The table below lists the mean nearest-neighbour distance and density of states near the Fermi level of 10 crystals of space group Cmmm, calculated with LDA in SIESTA 5.4.2. Unlike the other columns, the mean atomic mass comes from the formula alone and not from the calculations.

```
crystal,mean nearest-neighbour distance (Å),mean atomic mass (u),DOS within 0.2 eV of the Fermi level (states/eV per atom)
TiMo3,2.68,83.93,0.9
HfMo2N,2.11,96.10,0.8
TiTaO4,1.97,48.80,0.6
NbCrSe4,2.46,76.80,0.6
TiNbO4,1.97,34.13,0.5
Cu3Ir,2.44,95.71,0.5
TiAl2,2.69,33.94,0.4
Ni2Pt3Si3Ge2,2.41,93.21,0.4
Al4CoNiIr2,2.48,76.25,0.4
NbCrO4,1.94,34.82,0.2
```

The density of states near the Fermi level and the mean nearest-neighbour distance show no clear relation in this table. At 2.69 Å, the mean nearest-neighbour distance of TiAl2 is the largest listed, whereas that of NbCrO4, at 1.94 Å, is the smallest.